# Computed minimum direct gaps of crystals of three elements

This table holds minimum direct gaps of 14 crystals of three elements. None of it is measured. I calculated everything with r2SCAN in GPAW 26.7.0. The mean atomic mass is not computed. I derived it from the formula.

| crystal | mean atomic mass (u) | minimum direct gap (eV) |
|---|---|---|
| Cs3BrCl2 (P-3m1) | 92 | 5.098 |
| LaYO3 (Pnma) | 55 | 5.049 |
| BiOF (Pbcm) | 81 | 3.650 |
| LuVO4 (I4_1/a) | 48 | 2.910 |
| Si4GeC5 (Cm) | 25 | 2.410 |
| Cd2P3I (C2/c) | 74 | 1.907 |
| Ca4HfN4 (P-1) | 44 | 1.714 |
| CdHg5S6 (P1) | 109 | 1.652 |
| Na2Zn2O3 (P2_1/c) | 32 | 1.559 |
| Cu2PbO2 (C2/c) | 73 | 0.982 |
| HfSiC2 (Pm) | 58 | 0.909 |
| GaBAs2 (Cm) | 58 | 0.584 |
| HfSi2C3 (Cmc2_1) | 45 | 0.547 |
| SiGe2Sn (Pmm2) | 73 | 0.271 |

- Cs3BrCl2 has the largest minimum direct gap in the table, 5.098 eV. SiGe2Sn has the smallest, 0.271 eV.
- The minimum direct gap does not track the mean atomic mass here, as far as I can see.
- I split the table: 4 crystals contain silicon, with a mean minimum direct gap of 1.034 eV. The rest have a mean of 2.510 eV.